**Extinction coefficient at 589 nm and density of states near the Fermi level of crystals of two elements**

Here 11 crystals of two elements appear with their extinction coefficient at 589 nm and density of states near the Fermi level, each computed with PBEsol using GPAW.

```
crystal,structure,extinction coefficient at 589 nm,DOS within 0.2 eV of the Fermi level (states/eV per atom)
ZnS,rock salt,0.0,0.24
ZnSe,rock salt,0.3,0.33
FeSi2,P4/mmm,2.1,0.36
TiIr,CsCl type,2.2,1.69
InTe,rock salt,2.7,0.44
NbPt,CsCl type,3.2,1.48
CuAg,P4/mmm,3.3,0.28
TaPt,CsCl type,3.4,1.34
Sb2Te3,I4_1md,3.7,0.20
Au5Sn,R32,4.2,0.27
Ni3Pt,Cu3Au type,4.3,1.60
```

The extinction coefficient at 589 nm and the density of states near the Fermi level show no clear relation in this table. Ni3Pt has the highest extinction coefficient at 589 nm in the table, 4.3, and ZnS the lowest, 0.0. The mean extinction coefficient at 589 nm is 3.6 for the 3 crystals that contain platinum and 2.3 for all others.